For this sheet I ran r2SCAN calculations in VASP on 9 crystals that contain tantalum. The table gives the resulting density, density of states near the Fermi level and mean nearest-neighbour distance. I obtained the mean atomic mass from the formula of each crystal, not from the calculations.

```
crystal           density (g/cm³)  DOS within 0.2 eV of the Fermi level (states/eV per atom)  mean nearest-neighbour distance (Å)  mean atomic mass (u)
TaPtIrW (Pmm2)               20.1                                                       0.64                                2.762                   188
TiTaZnPt (P4mm)              12.8                                                       0.89                                2.752                   122
TaCu (P4/nmm)                13.5                                                       0.88                                2.634                   122
TaWN2 (P-3m1)                15.7                                                       0.39                                2.199                    98
Ta2WSi4Ge (Pmm2)              9.8                                                       0.45                                2.613                    91
TaNbSe8 (P422)                6.6                                                       0.24                                2.567                    91
Ta2NbPN2 (Pm)                10.6                                                       0.21                                2.148                    86
TiTa4N5 (P-6m2)              13.2                                                       0.29                                2.207                    84
TaAlCo2 (P4/mmm)             10.8                                                       0.65                                2.503                    81
```

In most cases, the crystal with the larger mean nearest-neighbour distance also has the higher density of states near the Fermi level. I note an exception in TaPtIrW and TaCu: TaPtIrW has the larger mean nearest-neighbour distance (2.762 Å, against 2.634 Å for TaCu), while its density of states near the Fermi level of 0.64 states/eV per atom is lower than the 0.88 states/eV per atom of TaCu. The same happens for Ta2WSi4Ge and TaAlCo2. Of the two, Ta2WSi4Ge has the larger mean nearest-neighbour distance (2.613 Å, compared with 2.503 Å for TaAlCo2), and still its density of states near the Fermi level, 0.45 states/eV per atom, is lower than the 0.65 states/eV per atom I get for TaAlCo2. The density of states near the Fermi level is highest for TiTaZnPt, with 0.89 states/eV per atom, and lowest for Ta2NbPN2, with 0.21 states/eV per atom.